Computed mean nearest-neighbour distance, shear modulus, minimum optical phonon frequency and elastic constant C33, crystals of four elements

This data set lists the mean nearest-neighbour distance, shear modulus, minimum optical phonon frequency and elastic constant C33 of 8 crystals of four elements. All values were calculated with PBE in GPAW 26.7.0.

```
crystal            mean nearest-neighbour distance (Å)  shear modulus (GPa)  min. optical phonon at Γ (cm⁻¹)  C33 (GPa)
ScZnInC2 (P-4m2)                                 2.269                 31.3                               42      195.5
AlGaBAs3 (P3m1)                                  2.291                 47.6                               59      183.3
KNa2PS4 (I-42m)                                  2.413                  9.1                               67       25.6
LiGaAsI (R3m)                                    2.579                 15.9                               37       52.7
Al2GaSb2As (P3m1)                                2.589                 31.6                               44      106.6
KNaHI (P4mm)                                     2.651                  3.7                               38       24.6
K2Sn2SbP (P3m1)                                  3.007                 14.6                               34       35.4
NaCaLaI6 (P312)                                  3.191                  7.0                               29       23.4
```

There is a broad tendency for a higher shear modulus to go with a higher elastic constant C33. AlGaBAs3 and ScZnInC2 go against this tendency. The shear modulus of AlGaBAs3 is higher (47.6 GPa compared with 31.3 GPa), but its elastic constant C33, at 183.3 GPa, is lower than the 195.5 GPa of ScZnInC2. Across the set, elastic constant C33 ranges from 23.4 GPa for NaCaLaI6 to 195.5 GPa for ScZnInC2.